# Computed band gaps across crystals that contain caesium

Below are the band gaps for 14 crystals that contain caesium, calculated with HSE06@PBE as implemented in GPAW 26.7.0. Before these calculations, all structures had been relaxed with LDA. The mean atomic mass in the table is not a calculated result but follows directly from the formula.

| crystal | structure | band gap (eV) | mean atomic mass (u) |
|---|---|---|---|
| Cs2HfF6 | P-3m1 | 10.04 | 62.0 |
| CsPb2I5 | I4/mcm | 2.63 | 147.7 |
| Cs2ICl | R-3m | 5.17 | 107.0 |
| CsInF3 | Fm-3m | 3.48 | 60.9 |
| CsPbF3 | cubic perovskite | 3.32 | 79.4 |
| Cs4BrCl3 | Pmmm | 5.98 | 89.7 |
| CsKO | half-Heusler | 3.46 | 62.7 |
| CsBiO2 | P4mm | 1.94 | 93.5 |
| Cs2Pb2Br3Cl3 | Cm | 2.12 | 102.6 |
| Cs2Nb2I3Br3 | Amm2 | 1.44 | 107.2 |
| Cs2ZrF6 | P-3m1 | 9.77 | 52.3 |
| Cs4WSO6 | P3 | 3.53 | 70.3 |
| Cs2SnCl6 | Fm-3m | 3.89 | 66.4 |
| CsK2Cl3 | C2/m | 6.55 | 52.9 |

Looking at the band gap, the extremes are Cs2HfF6 at 10.04 eV and Cs2Nb2I3Br3 at 1.44 eV. Crystals with a larger band gap tend to have a lower mean atomic mass, though the trend is not strict. This does not hold for Cs2ICl and CsPbF3: the band gap of Cs2ICl is larger (5.17 eV compared with 3.32 eV), but its mean atomic mass is higher, 107.0 u against 79.4 u.